Below are 8 crystals of space group P4/mmm that contain fluorine. For each, the table gives density, band gap, lattice parameter c and volume per atom, calculated with LDA in CP2K. A known pattern: band gaps from LDA are usually smaller than in measurements. Expect slightly too high densities here. LDA usually gives volumes a little smaller than measured.

| crystal | density (g/cm³) | band gap (eV) | c (Å) | volume per atom (Å³) |
|---|---|---|---|---|
| HgPbF6 | 5.5 | 0.000 | 8.74 | 19.695 |
| Cs2CdCl2F2 | 4.3 | 3.190 | 8.63 | 26.734 |
| Rb2CdCl2F2 | 3.7 | 3.188 | 8.69 | 25.107 |
| Al2InF9 | 3.4 | 4.197 | 11.20 | 13.677 |
| CdSiF6 | 3.2 | 0.000 | 8.42 | 16.456 |
| K2CdCl2F2 | 3.0 | 3.166 | 8.67 | 23.983 |
| Na2CdCl2F2 | 2.9 | 2.639 | 8.46 | 22.122 |
| MgSiF6 | 2.7 | 1.258 | 7.70 | 12.887 |

At the top of the range is Al2InF9, with the largest lattice parameter c: 11.20 Å. At the bottom is MgSiF6, with 7.70 Å. There is a tendency here. Crystals with a higher density mostly show a larger lattice parameter c too. Not every crystal fits. Cs2CdCl2F2 has a higher density than Al2InF9 (4.3 g/cm³ against 3.4 g/cm³), but a smaller lattice parameter c (8.63 Å against 11.20 Å).